Below are 8 films that contain tin with their ionisation energy, surface energy relative to the bulk and H2 and electron affinity, each calculated with PBE using SIESTA.

```
crystal,crystal structure,film,ionisation energy (eV),surface energy against bulk and H2 (J/m²),electron affinity (eV)
Si2GeSn(11-20),R3m,"8.2 Å, H-capped",4.56,0.02,3.368
SiGe2Sn(11-20),R3m,"6.3 Å, H-capped",4.66,0.14,3.345
Ge4Sn(100),C2/m,"18.2 Å, H-capped",4.28,0.29,4.223
SiGe3Sn2(010),Cm,"8.5 Å, H-capped",4.54,0.25,3.482
SiSn(001),Pmma,"18.3 Å, H-capped",4.20,0.67,4.174
Si2Ge3Sn(100),I-4m2,"8.1 Å, H-capped",4.41,0.15,3.447
Si2Sn(11-20),P3m1,"8.3 Å, H-capped",4.62,0.06,3.358
Si3GeSn2(100),Imm2,"6.2 Å, H-capped",4.56,0.14,3.598
```

Of all the crystals listed, SiSn(001) has the highest surface energy relative to the bulk and H2 (0.67 J/m²) and Si2GeSn(11-20) the lowest (0.02 J/m²). The ionisation energy and the surface energy relative to the bulk and H2 tend to move in opposite directions, so a higher ionisation energy usually comes with a lower surface energy relative to the bulk and H2. The trend does not hold for SiGe2Sn(11-20) and Si2GeSn(11-20). With 4.66 eV against 4.56 eV, SiGe2Sn(11-20) has the higher ionisation energy, and still its surface energy relative to the bulk and H2, at 0.14 J/m², is higher than that of Si2GeSn(11-20), at 0.02 J/m².